# Calculated formation energy and mean nearest-neighbour distance of crystals that contain iridium

Please find below the formation energy and mean nearest-neighbour distance of 8 crystals that contain iridium, which I calculated with PET-OMat-S in UPET.

```
crystal        structure  formation energy (eV/atom)  mean nearest-neighbour distance (Å)
Ni2PdIrSi2Ge2         Pm                      -0.426                                 2.38
IrSe2               C2/m                      -0.296                                 2.48
NbIrGe              Pnma                      -0.514                                 2.56
NbPtIrMo5           Pmm2                      -0.159                                 2.57
Li6Zn2Ir6GeSn       Fmm2                      -0.256                                 2.59
Al3Ir               C2/m                      -0.490                                 2.62
SrIrGe3             I4mm                      -0.534                                 2.64
Ag3Ir               Pmm2                       0.297                                 2.77
```

The highest formation energy belongs to Ag3Ir (0.297 eV/atom), and the lowest formation energy to SrIrGe3 (-0.534 eV/atom). In this table, the formation energy and the mean nearest-neighbour distance do not appear to be related in any clear way. Taking separately the 4 crystals that contain germanium, I find a mean formation energy of -0.432 eV/atom, compared with -0.162 eV/atom for the other crystals.